## Calculated mean nearest-neighbour distance, band gap and density for crystals of space group I-4 that contain selenium

This report covers 9 crystals of space group I-4 that contain selenium. Their mean nearest-neighbour distance, band gap and density were obtained from PBEsol calculations carried out with GPAW. The mean atomic mass is included for reference and is simply worked out from the formula of each crystal.

```
crystal      mean atomic mass (u)  mean nearest-neighbour distance (Å)  band gap (eV)  density (g/cm³)
Li2CdSiSe4                   58.8                               2.3966          2.360              4.1
CdCuAgSiSe4                  78.5                               2.3992          0.239              5.6
CdCuAgGeSe4                  84.0                               2.4447          0.000              5.8
CdAg2GeSe4                   89.6                               2.4789          0.000              5.8
CdAg2SnSe4                   95.3                               2.5872          0.000              5.8
CdCuAgSnSe4                  89.8                               2.4698          0.000              5.8
Ag2GePbSe4                  101.4                               2.5187          0.389              6.0
CdAgAuSiSe4                  95.2                               2.4249          0.000              6.3
ZrHf2TiSe8                   94.0                               2.5471          0.212              6.8
```

Most crystals with a larger mean nearest-neighbour distance also show a higher mean atomic mass, but this holds as a tendency rather than a rule. Compare CdAg2GeSe4 with CdAgAuSiSe4. Although CdAg2GeSe4 has a larger mean nearest-neighbour distance (2.4789 Å versus 2.4249 Å), its mean atomic mass is lower (89.6 u versus 95.2 u). The largest mean nearest-neighbour distance belongs to CdAg2SnSe4 (2.5872 Å), the smallest mean nearest-neighbour distance to Li2CdSiSe4 (2.3966 Å).